## Calculated band gaps for crystals that contain oxygen

For 13 crystals that contain oxygen, the band gaps were calculated with WC using FLEUR, and the results are collected in the table below. Each crystal structure was first relaxed with r2SCAN, and the calculations were then performed on the relaxed structures. Note the mean atomic mass column: it comes straight from the formula rather than from the calculations. Calculations with WC usually give band gaps that are smaller than the measured values.

<table>
<tr><th>crystal</th><th>mean atomic mass (u)</th><th>band gap (eV)</th></tr>
<tr><td>MgO (rock salt)</td><td>20.2</td><td>4.78</td></tr>
<tr><td>SrCa3O4 (Pm-3m)</td><td>34.0</td><td>3.28</td></tr>
<tr><td>Ba2SnO4 (I4/mmm)</td><td>65.3</td><td>2.71</td></tr>
<tr><td>TiSnPb2O6 (Fm-3m)</td><td>67.7</td><td>2.56</td></tr>
<tr><td>KNbO3 (R3m)</td><td>36.0</td><td>2.31</td></tr>
<tr><td>HfTiO4 (Pmmm)</td><td>48.4</td><td>1.89</td></tr>
<tr><td>Cu2O (Cmcm)</td><td>47.7</td><td>0.50</td></tr>
<tr><td>CaPbO3 (I4/mcm)</td><td>59.1</td><td>0.22</td></tr>
<tr><td>LiAg3O2 (Pn-3m)</td><td>60.4</td><td>0.00</td></tr>
<tr><td>VO2 (P4_2/mnm)</td><td>27.6</td><td>0.00</td></tr>
<tr><td>IrRu3O8 (Cmmm)</td><td>52.0</td><td>0.00</td></tr>
<tr><td>MgCuO2 (P4/mmm)</td><td>30.0</td><td>0.00</td></tr>
<tr><td>Mg2TaO3 (Immm)</td><td>46.3</td><td>0.00</td></tr>
</table>

No clear trend links the band gap to the mean atomic mass in these results.